# Calculated Poisson's ratio and c-axis phonon-limited resistivity at 300 K of crystals of space group P4/mmm

For 7 crystals of space group P4/mmm, the following table gives the Poisson's ratio and c-axis phonon-limited resistivity at 300 K. All values were calculated with PBEsol, using the unnamed code.

```json
[
  {"crystal": "Ti3Rh2Mo", "Poisson's ratio": 0.3669, "c-axis phonon-limited resistivity at 300 K (μΩ cm)": 42},
  {"crystal": "NiCu2Ag", "Poisson's ratio": 0.3515, "c-axis phonon-limited resistivity at 300 K (μΩ cm)": 3},
  {"crystal": "ZrHfSiGe", "Poisson's ratio": 0.3244, "c-axis phonon-limited resistivity at 300 K (μΩ cm)": 36},
  {"crystal": "Al5RhWMo", "Poisson's ratio": 0.3211, "c-axis phonon-limited resistivity at 300 K (μΩ cm)": 68},
  {"crystal": "Ta3Al5", "Poisson's ratio": 0.2986, "c-axis phonon-limited resistivity at 300 K (μΩ cm)": 57},
  {"crystal": "TiAl5Ir", "Poisson's ratio": 0.2702, "c-axis phonon-limited resistivity at 300 K (μΩ cm)": 25},
  {"crystal": "Al3Rh2Ru", "Poisson's ratio": 0.2596, "c-axis phonon-limited resistivity at 300 K (μΩ cm)": 5}
]
```

Ordering the crystals by Poisson's ratio does not bring any evident order to their c-axis phonon-limited resistivity at 300 K. Averaged over the 4 crystals that contain aluminium, the Poisson's ratio is 0.2874. Over the remaining crystals it is 0.3476.